### Results: effective electron mass and density of crystals that contain phosphorus

For 9 crystals that contain phosphorus, we calculated the effective electron mass and density with RPBE in GPAW, and the results are collected below.

| crystal | electron mass (mₑ) | density (g/cm³) |
|---|---|---|
| ScAlGaBP4 (Pm) | 0.46 | 2.902 |
| GaAlP2 (P-4m2) | 0.20 | 3.052 |
| Al5GaAs3P3 (Pmm2) | 0.31 | 3.177 |
| Al4SbAs2P (Pm) | 0.19 | 3.423 |
| LiZnP (half-Heusler) | 0.13 | 3.478 |
| Li4Zn4AsP3 (P-43m) | 0.14 | 3.740 |
| Li2Zn2AsP (P-4m2) | 0.08 | 3.985 |
| Li4Zn4As3P (P-43m) | 0.06 | 4.215 |
| Ga2AsP (R3m) | 0.05 | 4.391 |

There is a general tendency here: where the density is higher, the effective electron mass is usually smaller. Comparing Al5GaAs3P3 and GaAlP2 shows an exception. The density is higher for Al5GaAs3P3 (3.177 g/cm³) than for GaAlP2 (3.052 g/cm³). The effective electron mass, however, is larger for Al5GaAs3P3 (0.31 mₑ) than for GaAlP2 (0.20 mₑ).

In this set, ScAlGaBP4 has the lowest density, at 2.902 g/cm³, and Ga2AsP the highest density, at 4.391 g/cm³. Averaged over the 4 entries that contain aluminium, the density comes to 3.139 g/cm³, against 3.962 g/cm³ for the remaining crystals.

The densities are from RPBE, which usually gives slightly larger volumes than measured and hence slightly lower densities. It should be kept in mind that this sort of calculation does not establish whether the crystals can be made, and some are purely hypothetical.